## Table of mean nearest-neighbour distance, formation energy and density for crystals that contain gallium

For 19 crystals that contain gallium I calculated the mean nearest-neighbour distance, formation energy and density with PBEsol in VASP 6.6.1. The results are in the table that follows. The column with the mean atomic mass comes from the formula alone.

| crystal | mean atomic mass (u) | mean nearest-neighbour distance (Å) | formation energy (eV/atom) | density (g/cm³) |
|---|---|---|---|---|
| GaFe3P (Pm-3m) | 53.6 | 2.22 | 0.200 | 6.46 |
| GaIrRe6 (P4/nmm) | 172.4 | 2.67 | 0.079 | 19.76 |
| GaW3 (Pm-3n) | 155.3 | 2.55 | 0.028 | 16.99 |
| Mn2GaAu (P4/mmm) | 94.1 | 2.67 | −0.014 | 10.78 |
| Ga3Mo2 (P4/m) | 80.2 | 2.55 | −0.048 | 8.91 |
| Cr4GaSiC2 (P-6m2) | 41.2 | 2.10 | −0.229 | 6.51 |
| Y2Ga3Sb5 (Imm2) | 99.6 | 2.71 | −0.233 | 5.61 |
| Ga3SbAsP (Pm) | 72.8 | 2.42 | −0.237 | 5.14 |
| GaIn3P4 (Cm) | 67.3 | 2.45 | −0.238 | 4.66 |
| AlGa2In2P5 (R3m) | 55.1 | 2.39 | −0.325 | 4.12 |
| GaCuSeS (P3m1) | 61.1 | 2.30 | −0.406 | 5.01 |
| Ga6PN5 (P3m1) | 43.3 | 1.98 | −0.449 | 5.71 |
| Hf5Ga3 (P6_3/mcm) | 137.7 | 2.74 | −0.480 | 12.04 |
| AlGa3SbN3 (Pmm2) | 50.0 | 2.03 | −0.480 | 5.43 |
| AlGaSe3 (R-3c) | 66.7 | 2.40 | −0.519 | 5.14 |
| Sc2Al3Ga (R-3m) | 40.1 | 2.79 | −0.526 | 3.81 |
| Al3GaP4 (Cm) | 34.3 | 2.36 | −0.530 | 2.80 |
| ScGa2InN4 (P1) | 44.4 | 1.99 | −0.700 | 5.66 |
| ScAlGa2O6 (P4/mmm) | 30.7 | 1.99 | −1.572 | 4.48 |

No crystal in the table exceeds GaFe3P in formation energy (0.200 eV/atom), and none falls below ScAlGa2O6 (−1.572 eV/atom). Crystals with a higher formation energy tend to have a higher density as well, though not in every case. I find that AlGa2In2P5 and ScGa2InN4 break the tendency. AlGa2In2P5 has the higher formation energy (−0.325 eV/atom to −0.700 eV/atom), while its density, 4.12 g/cm³, is lower than that of ScGa2InN4, 5.66 g/cm³. A further counterexample is Y2Ga3Sb5 compared with Hf5Ga3. The formation energy of Y2Ga3Sb5 is higher (−0.233 eV/atom vs. −0.480 eV/atom), while its density of 5.61 g/cm³ is lower than the 12.04 g/cm³ I computed for Hf5Ga3. Crystals that contain scandium (3 of them) average −0.933 eV/atom in formation energy, while the remaining ones average −0.243 eV/atom.